Calculations with PBEsol in SIESTA 5.4.2 give the effective electron mass and band gap of the 6 crystals of three elements listed below. The crystal structures had been relaxed with r2SCAN before these calculations. Unlike the other columns, the mean atomic mass comes from the chemical formula, not from the calculations.

| crystal | mean atomic mass (u) | electron mass (mₑ) | band gap (eV) |
|---|---|---|---|
| HfGeO3 (cubic perovskite) | 59.82 | 0.3 | 1.413 |
| GaAl3N4 (Cm) | 25.84 | 0.3 | 3.589 |
| TaAgN2 (R-3m) | 79.21 | 0.3 | 0.754 |
| GaInO3 (Pnma) | 46.51 | 0.2 | 1.686 |
| Zn4HgTe5 (R3m) | 110.01 | 0.1 | 0.504 |
| TaAsO4 (P-4m2) | 53.31 | 0.5 | 0.499 |

GaAl3N4 has the largest band gap in the table, 3.589 eV, and TaAsO4 has the smallest, at 0.499 eV. As a rule, though not without exceptions, a higher mean atomic mass goes with a smaller band gap in this table. TaAgN2 and TaAsO4 go against the tendency. With 79.21 u against 53.31 u, the mean atomic mass of TaAgN2 is higher, while its band gap, 0.754 eV, is larger than that of TaAsO4, 0.499 eV.